## Computed electron affinity, minimum direct gap and ionisation energy for films that contain selenium

The table below lists the electron affinity, minimum direct gap and ionisation energy of 8 films that contain selenium, calculated with PBE+D4 in VASP 6.6.1. Structural relaxation had been carried out beforehand with PBE, and the resulting structures were used without further change.

```
crystal         crystal structure                    film  electron affinity (eV)  minimum direct gap (eV)  ionisation energy (eV)
Cd2SeS(11-20)                R-3m                   7.9 Å                     4.9                    0.268                    5.17
Bi2Se3(001)                  Pnma                  22.9 Å                     4.4                    1.008                    5.39
In2Se3(100)                  Imm2                   4.2 Å                     4.1                    1.817                    5.82
Si5Se2O8(001)                   –  9 Å, Se at the surface                     4.1                    2.438                    6.45
Zn3Se2S(11-20)               P3m1                   8.0 Å                     3.8                    2.017                    5.83
Zn2CdSeS2(100)               Imm2                   4.0 Å                     3.5                    2.309                    5.83
Mg5TeSe3S(100)               Imm2                   8.6 Å                     3.4                    2.025                    5.47
BaSe(110)               rock salt                  18.9 Å                     2.2                    1.722                    3.90
```

Among these crystals, the minimum direct gap is largest for Si5Se2O8(001) (2.438 eV) and smallest for Cd2SeS(11-20) (0.268 eV). In most cases, a higher ionisation energy is accompanied by a larger minimum direct gap. Compared with BaSe(110), Cd2SeS(11-20) has the higher ionisation energy (5.17 eV against 3.90 eV) and nevertheless the smaller minimum direct gap (0.268 eV against 1.722 eV), contrary to the tendency. Although the ionisation energy of Bi2Se3(001) (5.39 eV) is close to that of Mg5TeSe3S(100) (5.47 eV), the two differ markedly in minimum direct gap, with 1.008 eV and 2.025 eV.